### Crystals of three elements: net spin moments per atom

Table of net spin moments per atom for 7 crystals of three elements. The calculations were done in VASP with rev-vdW-DF2. Before these calculations, all structures had been relaxed with PBEsol. Mean atomic mass is worked out from the formula, not computed in the runs.

```
crystal    structure  mean atomic mass (u)  net moment per atom (μB)
Fe5B2P        I4/mcm                  41.5                     0.932
CoSnO3           R-3                  45.1                     0.600
Fe2CoNi       P4/mmm                  57.3                     1.760
MnCoNi2         Pmmm                  57.8                     0.000
InMo4S8        F-43m                  58.1                     0.073
Co3Ni2Cu3       P2/m                  60.6                     0.714
Fe3Ni2Pt        Pmma                  80.0                     1.592
```

The net spin moment per atom of Fe2CoNi is largest in the table at 1.760 μB, while that of MnCoNi2 is smallest at 0.000 μB. We see no clear connection between mean atomic mass and net spin moment per atom for these crystals.

The mean atomic mass of Fe2CoNi (57.3 u) is almost that of MnCoNi2 (57.8 u), while the net spin moment per atom is 1.760 μB for Fe2CoNi and 0.000 μB for MnCoNi2. If we group the 3 crystals that contain iron on their own, their net spin moment per atom averages 1.428 μB. The others average 0.347 μB.